For 12 crystals that contain antimony, the table gives the minimum direct gaps calculated with G0W0@r2SCAN in VASP. All calculations start from structures relaxed with r2SCAN. The column for mean atomic mass is derived from the formula alone.

```
crystal,structure,minimum direct gap (eV),mean atomic mass (u)
ScSbO4,Cmmm,3.775,38.45
B5SbAs4,R3m,2.536,47.55
B5SbAsP3,R3m,2.324,34.37
Rb2Mg2SbP,P4mm,2.170,62.05
Al5SbAsP3,R3m,1.815,42.45
B3Sb2As,P3m1,1.801,58.48
Al7Sb2As2P3,R3m,1.595,48.23
Al6Sb3As2P,Cm,1.592,59.00
Al2Ga3Sb5,Imm2,1.474,87.19
B2SbAs,Cm,1.284,54.58
CuSbS2,Pnma,1.164,62.36
GaIn4Sb2P3,Imm2,0.479,86.54
```

Where the mean atomic mass is higher, the minimum direct gap tends to be smaller. One exception is Rb2Mg2SbP: its mean atomic mass is higher than that of Al7Sb2As2P3 (62.05 u against 48.23 u), yet its minimum direct gap is larger (2.170 eV against 1.595 eV).